The table lists the volume per atom and elastic constant C12 of 11 crystals of space group P3m1, calculated with MACE-MPA-0 in MACE.

\begin{tabular}{lrr}
\hline
crystal & volume per atom (Å³) & C12 (GPa) \\
\hline
CdPbSe2 & 35.033 & 23.35 \\
InBPN & 14.213 & 36.42 \\
Si5Ge5Sn2 & 23.856 & 47.27 \\
Zn5PbSe3S3 & 24.173 & 48.06 \\
AlGa2P3 & 20.940 & 58.91 \\
Li2ZnSi3 & 15.727 & 62.02 \\
Zn3GeO4 & 13.533 & 89.23 \\
Al3FePt4 & 14.751 & 133.01 \\
Ti3Al2W3C4 & 12.315 & 159.83 \\
CoIrRu & 13.273 & 199.30 \\
Ti4WMo3C4N4 & 10.156 & 200.47 \\
\hline
\end{tabular}

Ti4WMo3C4N4 has the highest elastic constant C12, 200.47 GPa, and CdPbSe2 the lowest, 23.35 GPa. A higher elastic constant C12 tends to go with a smaller volume per atom. Compare AlGa2P3 with InBPN: elastic constant C12 58.91 GPa against 36.42 GPa, volume per atom 20.940 Å³ against 14.213 Å³. The elastic constant C12 of AlGa2P3 is higher, and still its volume per atom is larger.